The values in this table are formation energy and volume per atom for 8 crystals that contain nickel, calculated in GPAW at the LDA level.

| crystal | structure | formation energy (eV/atom) | volume per atom (Å³) |
|---|---|---|---|
| Al4Ni2CuAg | P4/mmm | -0.3904 | 12.608 |
| Al3NiCu2 | P4/mmm | -0.3814 | 12.065 |
| NiPdSi2 | Pmn2_1 | -0.5632 | 12.995 |
| Al2NiCu | P-6m2 | -0.3251 | 12.358 |
| MnZn2Ni | P4/mmm | -0.0389 | 11.523 |
| Ni3Sn | Cu3Au type | -0.2433 | 11.990 |
| MnGa2Ni | Heusler | -0.1796 | 11.616 |
| NiPtGe2 | Pmc2_1 | -0.4532 | 14.269 |

Crystals with a larger volume per atom tend to have a lower formation energy, though this is a tendency rather than a strict rule. The trend does not hold everywhere. Al2NiCu has a larger volume per atom than Al3NiCu2 (12.358 Å³ vs. 12.065 Å³), and still its formation energy (-0.3251 eV/atom) is higher than that of Al3NiCu2 (-0.3814 eV/atom).